### Density, formation energy and density of states near the Fermi level of crystals with the Heusler structure, calculated values

The table lists the density, formation energy and density of states near the Fermi level of 9 crystals with the Heusler structure, calculated with PBEsol in ABINIT.

```
crystal  density (g/cm³)  formation energy (eV/atom)  DOS within 0.2 eV of the Fermi level (states/eV per atom)
TaWMo2             14.54                     -0.1390                                                      0.455
NbWMo2             12.25                     -0.1102                                                      0.488
HfVFe2             10.76                     -0.1716                                                      0.946
Ag2PdSn            10.55                     -0.1042                                                      0.349
Al2CoAu             9.50                     -0.3539                                                      0.602
LiAg2Sn             8.05                     -0.2530                                                      0.229
Al2CuRh             6.99                     -0.6310                                                      0.351
Al2CoAg             6.79                     -0.2080                                                      0.559
Al2CoCu             6.09                     -0.3876                                                      0.510
```

The density ranges from 6.09 g/cm³ for Al2CoCu to 14.54 g/cm³ for TaWMo2. As a rule, though not without exception, the crystals with a higher density also show a higher formation energy. The tendency does not hold for TaWMo2 compared with Ag2PdSn. Although the density of TaWMo2 is higher, 14.54 g/cm³ as opposed to 10.55 g/cm³, its formation energy of -0.1390 eV/atom is lower than the -0.1042 eV/atom of Ag2PdSn. A further exception concerns Al2CoAu and Al2CoAg. Al2CoAu has the higher density (9.50 g/cm³ against 6.79 g/cm³), yet its formation energy (-0.3539 eV/atom) is lower than that of Al2CoAg (-0.2080 eV/atom). In the series Al2CoCu 6.09 g/cm³, Al2CoAg 6.79 g/cm³, Al2CoAu 9.50 g/cm³, where one element moves down its group, the density rises at each step.